We look at 6 beryllium vacancies in crystals that contain beryllium in this table. The columns hold the outward shift of the neighbours and maximum shift of a host atom. Every value was calculated with UPET using PET-OMAD-S.

| crystal | crystal structure | defect | mean outward shift of neighbours (Å) | max. shift of a host atom (Å) |
|---|---|---|---|---|
| Be2B | antifluorite | Be vacancy, cell of 47 atoms | −0.042 | 0.04 |
| Be4AlCu | Imm2 | Be vacancy (12-fold site), −4.5% biaxial strain in the (110) plane, cell of 35 atoms | −0.019 | 0.07 |
| ZrHfBe10 | P6/mmm | Be vacancy (site 3 of 3), cell of 35 atoms | 0.028 | 0.07 |
| TiBe12 | I4/mmm | Be vacancy (12-fold site), cell of 25 atoms | 0.011 | 0.08 |
| Ta2Be | I4/mcm | Be vacancy, cell of 23 atoms | −0.003 | 0.14 |
| TiBeTeC | R3m | Be vacancy, cell of 27 atoms | 0.331 | 2.22 |

Start with the extremes. The Be vacancy in TiBeTeC has the largest outward shift of the neighbours in the table, at 0.331 Å. The Be vacancy in Be2B has the smallest, at −0.042 Å. The outward shift of the neighbours and the maximum shift of a host atom tend to rise together in this table. A crystal with a larger outward shift of the neighbours will most often have a larger maximum shift of a host atom. A few may break the pattern. The trend does not hold for every pair. Compare the Be vacancy in ZrHfBe10 with the Be vacancy in Ta2Be. The outward shift of the neighbours of the Be vacancy in ZrHfBe10 is 0.028 Å, that of the Be vacancy in Ta2Be is −0.003 Å. But the maximum shift of a host atom of the Be vacancy in ZrHfBe10 is smaller, at 0.07 Å against 0.14 Å.